Density and degree of spin polarisation near the Fermi level of crystals of space group Pmm2 that contain oxygen

This table covers 9 crystals of space group Pmm2 that contain oxygen. For each one it gives the density and degree of spin polarisation near the Fermi level. We calculated these with rev-vdW-DF2, using VASP.

```
crystal    density (g/cm³)  degree of spin polarisation (%)
FeBiSO2              7.171                               19
CoSbSO2              5.596                               36
Cr2TeCl2O            3.945                               91
FeAsSO2              4.529                               29
CoBiSO2              7.398                               38
TaRuPb2O6           10.089                               45
Ni2SBr2O             4.867                               16
Cr2SeI2O             5.282                               97
FeSbSO2              5.336                                7
```

TaRuPb2O6 has the highest density in the table, at 10.089 g/cm³. Cr2TeCl2O has the lowest density, at 3.945 g/cm³. In this table, the density and the degree of spin polarisation near the Fermi level do not seem to be related. In the series FeAsSO2 4.529 g/cm³, FeSbSO2 5.336 g/cm³, FeBiSO2 7.171 g/cm³, one element moves down its group. The density goes up every time.